### Crystals of space group R-3m: formation energy and mean nearest-neighbour distance

Below you will find 20 crystals of space group R-3m, each with its formation energy and mean nearest-neighbour distance as calculated in VASP 6.6.1 with r2SCAN.

<table>
<tr><th>crystal</th><th>formation energy (eV/atom)</th><th>mean nearest-neighbour distance (Å)</th></tr>
<tr><td>Ba3Nb2O8</td><td>-3.215</td><td>2.0300</td></tr>
<tr><td>Cs4MnNi3F12</td><td>-2.708</td><td>2.2312</td></tr>
<tr><td>Zn2Al3InO8</td><td>-2.605</td><td>1.9433</td></tr>
<tr><td>Mg4Zn3O7</td><td>-2.404</td><td>2.1107</td></tr>
<tr><td>KGaO2</td><td>-1.927</td><td>2.1940</td></tr>
<tr><td>Hf5CN4</td><td>-1.853</td><td>2.2564</td></tr>
<tr><td>Y6ScInN8</td><td>-1.774</td><td>2.4015</td></tr>
<tr><td>TiVN2</td><td>-1.589</td><td>2.0831</td></tr>
<tr><td>Hf2Nb2CN3</td><td>-1.402</td><td>2.2320</td></tr>
<tr><td>HfSi5N8</td><td>-1.079</td><td>1.8402</td></tr>
<tr><td>AlGaRh2</td><td>-0.949</td><td>2.5711</td></tr>
<tr><td>Zn2SeS</td><td>-0.584</td><td>2.5777</td></tr>
<tr><td>CoNi4Si10</td><td>-0.385</td><td>2.2986</td></tr>
<tr><td>TiNbAl3Co3</td><td>-0.209</td><td>2.6332</td></tr>
<tr><td>BaNa6As</td><td>-0.155</td><td>3.1945</td></tr>
<tr><td>YCo3</td><td>-0.127</td><td>2.5010</td></tr>
<tr><td>Zn6AsP3</td><td>-0.061</td><td>2.4485</td></tr>
<tr><td>HgAsSe2</td><td>-0.018</td><td>2.8008</td></tr>
<tr><td>AgSn2As2</td><td>0.020</td><td>2.7446</td></tr>
<tr><td>NaAs3</td><td>0.245</td><td>2.4172</td></tr>
</table>

As a rough guide, the crystals whose mean nearest-neighbour distance is larger are mostly also the ones whose formation energy is higher. The tendency does not hold for Cs4MnNi3F12 and HfSi5N8. Although Cs4MnNi3F12 has a larger mean nearest-neighbour distance (2.2312 Å against 1.8402 Å), its formation energy (-2.708 eV/atom) is lower than that of HfSi5N8 (-1.079 eV/atom).